Computed gap between filled and empty levels and maximum atomic spin moment for point defects in crystals that contain vanadium

The table collects the calculated gap between filled and empty levels and maximum atomic spin moment of 18 point defects in crystals that contain vanadium, obtained with PBE as implemented in GPAW.

```
crystal    crystal structure                                              defect  gap between filled and empty levels (eV)  max. spin moment of an atom (μB)
VAlO4                 P6_3mc                          Zn-doped, cell of 36 atoms                                      0.00                               0.0
LaVO4               I4_1/amd                          Zr-doped, cell of 36 atoms                                      0.00                               0.1
VInO4                   Cmcm                                            16.7% Sn                                      0.07                               0.2
TaNbV2O10                 Pm           V vacancy (4-fold site), cell of 27 atoms                                      0.41                               0.4
VGaC2                    R3m  C vacancy (next to 1 Ga and 3 V), cell of 27 atoms                                      0.02                               0.4
VSbC2                    R3m                  V-on-Sb antisite, cell of 28 atoms                                      0.00                               0.5
Hf2TiVO8                  Pm                          In-doped, cell of 24 atoms                                      0.14                               0.7
Ti3VO8                    Pm                           N-doped, cell of 24 atoms                                      0.32                               0.8
ZrV2H2O6                   –                  H vacancy, sheet, cell of 32 atoms                                      1.03                               0.8
Ti2VGeO8                Cmm2   Ge-on-Ti antisite (site 2 of 2), cell of 24 atoms                                      0.00                               0.9
VAl3O6                    R3                         V vacancy, cell of 39 atoms                                      0.48                               1.0
VCoSi           half-Heusler                  V-on-Co antisite, cell of 24 atoms                                      0.00                               1.0
NbVO5                     Cm                    V interstitial, cell of 29 atoms                                      0.04                               1.2
KVCu2Se4                Ama2                                              25% Co                                      0.18                               1.6
RbVCl3              P6_3/mmc                                             16.7% S                                      0.00                               2.1
VCrO3                    R32                          Pt-doped, cell of 40 atoms                                      0.00                               2.5
VFeO4                   Cmcm                          Mo-doped, cell of 36 atoms                                      0.00                               3.9
V2Mn2O7                 C2/m           O vacancy (4-fold site), cell of 32 atoms                                      0.00                               4.2
```

No clear relation between maximum atomic spin moment and gap between filled and empty levels is apparent in this table.